### Crystals that contain arsenic: Fermi velocities

In this experiment 15 crystals that contain arsenic were calculated with LDA in FLEUR, and their Fermi velocities are set out below. The crystal structures had been relaxed beforehand with r2SCAN. The mean atomic mass is not a calculated result. It follows directly from the chemical formula.

\begin{tabular}{lrrr}
\hline
crystal & structure & mean Fermi velocity (×10⁵ m/s) & mean atomic mass (u) \\
\hline
AsTe & rock salt & 14.83 & 101.3 \\
BAs & rock salt & 12.16 & 42.9 \\
BAs & NiAs type & 11.06 & 42.9 \\
Rh2As & antifluorite & 7.81 & 93.6 \\
AlAs & rock salt & 7.50 & 51.0 \\
AlAs & NiAs type & 6.65 & 51.0 \\
Al2SbAs & P4/mmm & 6.28 & 62.7 \\
TaAs & rock salt & 6.09 & 127.9 \\
NiAs & NiAs type & 5.86 & 66.8 \\
AsTe & P6\_3/mmc & 5.56 & 101.3 \\
LaLuBiAs & R3m & 5.46 & 149.4 \\
AlSbAs2 & P-4m2 & 5.29 & 74.6 \\
CoAs & NiAs type & 4.68 & 66.9 \\
AlBSbAs & R3m & 3.86 & 58.6 \\
Fe3As & Cu3Au type & 2.27 & 60.6 \\
\hline
\end{tabular}

Of the crystals in the table, AsTe (rock salt) has the highest Fermi velocity, at 14.83 ×10⁵ m/s, and Fe3As the lowest, at 2.27 ×10⁵ m/s. Ordering the crystals by mean atomic mass does not bring the Fermi velocity into any recognisable order.